# Results for films with (100) faces that contain fluorine: electron affinity, ionisation energy and minimum direct gap

PBE calculations in GPAW 26.7.0 gave the electron affinity, ionisation energy and minimum direct gap listed here for 9 films with (100) faces that contain fluorine.

| crystal | crystal structure | film | electron affinity (eV) | ionisation energy (eV) | minimum direct gap (eV) |
|---|---|---|---|---|---|
| Al4N3F3(100) | C2 | 16.4 Å | 3.132 | 4.74 | 1.67 |
| Cd2SnF6(100) | I4/mmm | 4.0 Å | 4.190 | 5.98 | 2.71 |
| Mg2Zn2HF7(100) | – | 13 Å, H at the surface | 3.925 | 6.20 | 3.43 |
| Mg2HF3(100) | – | 9 Å, H at the surface | 2.090 | 6.53 | 5.17 |
| SrClF(100) | P4/nmm | 6.2 Å | 1.808 | 6.99 | 5.19 |
| BaSrF4(100) | Pmn2_1 | 8.0 Å | 1.107 | 7.00 | 5.91 |
| Mg2ClF3(100) | – | 9 Å, Cl at the surface | 3.878 | 7.25 | 3.38 |
| MgZnF4(100) | P-42_1m | 7.1 Å | 4.263 | 8.83 | 4.57 |
| MgF2(100) | – | 9 Å, F at the surface | 3.084 | 9.50 | 6.54 |

A tendency showed between ionisation energy and minimum direct gap: the two mostly rose together. Mg2ClF3(100) and Mg2HF3(100) did not fit the tendency. Mg2ClF3(100) had the higher ionisation energy, 7.25 eV against 6.53 eV, and still the smaller minimum direct gap, 3.38 eV against 5.17 eV. Of the crystals listed, 5 contain magnesium. Their mean ionisation energy was 7.66 eV, that of the others 6.18 eV.